Using UPET 0.3.1 with PET-MAD-S 1.6+D3(BJ), the mean nearest-neighbour distance and minimum optical phonon frequency were calculated for 12 crystals of space group P4/nmm, and the table below gives the values.

| crystal | mean nearest-neighbour distance (Å) | min. optical phonon at Γ (cm⁻¹) |
|---|---|---|
| SrPbBr4 | 2.980 | -48.22 |
| SrPbCl4 | 2.822 | -58.25 |
| BaBiS2F | 2.621 | -98.52 |
| BaO | 2.585 | 109.48 |
| ZnSe | 2.497 | 87.57 |
| CuBr | 2.490 | 42.42 |
| BaPbF4 | 2.379 | 30.14 |
| CuCl | 2.366 | 20.15 |
| PbO | 2.317 | 85.36 |
| CaPbF4 | 2.274 | -95.77 |
| YScN2 | 2.235 | 136.25 |
| SrPbH4 | 2.213 | -282.51 |

Within this set, the mean nearest-neighbour distance and the minimum optical phonon frequency do not follow each other in any clear way. The mean nearest-neighbour distance spans from 2.213 Å for SrPbH4 up to 2.980 Å for SrPbBr4. YScN2 and SrPbH4 have nearly the same mean nearest-neighbour distance, 2.235 Å and 2.213 Å, but clearly different minimum optical phonon frequency, 136.25 cm⁻¹ and -282.51 cm⁻¹. Imaginary phonon frequencies appear in the table with a negative sign. Their presence indicates that the structure, as given, is not a stable form.